This table covers 11 crystals of four elements. Its columns hold the mean nearest-neighbour distance and band gap, which we obtain from PBE calculations in SIESTA 5.4.2.

| crystal | mean nearest-neighbour distance (Å) | band gap (eV) |
|---|---|---|
| KAlSiO4 (P6_3) | 1.849 | 4.508 |
| AlCdSbS4 (I-4) | 2.398 | 1.049 |
| ZrTaCo4Si4 (C2/m) | 2.351 | 0.000 |
| Al3GaSb2As2 (Fmm2) | 2.572 | 0.547 |
| Y4Ti3SnO14 (R-3m) | 2.048 | 3.023 |
| RbYMg4Sb4 (P2/m) | 2.947 | 0.403 |
| InCuAu2Sb (P3m1) | 2.767 | 0.000 |
| TiV2WO10 (Pmn2_1) | 1.753 | 1.268 |
| AlGa2SbAs2 (P3m1) | 2.529 | 0.000 |
| ZrTiSi2O8 (P3) | 1.723 | 4.074 |
| MgFePbH6 (F-43m) | 1.797 | 0.760 |

The mean nearest-neighbour distance and the band gap mostly move in opposite directions in this table. Compare Al3GaSb2As2 and ZrTaCo4Si4. The mean nearest-neighbour distance of Al3GaSb2As2 is larger, 2.572 Å against 2.351 Å, but its band gap is larger: 0.547 eV against 0.000 eV. Splitting the table, we find a mean band gap of 3.218 eV among the 4 crystals that contain oxygen and 0.394 eV among the remaining ones. We expect the band gaps from PBE to come out smaller than measured band gaps.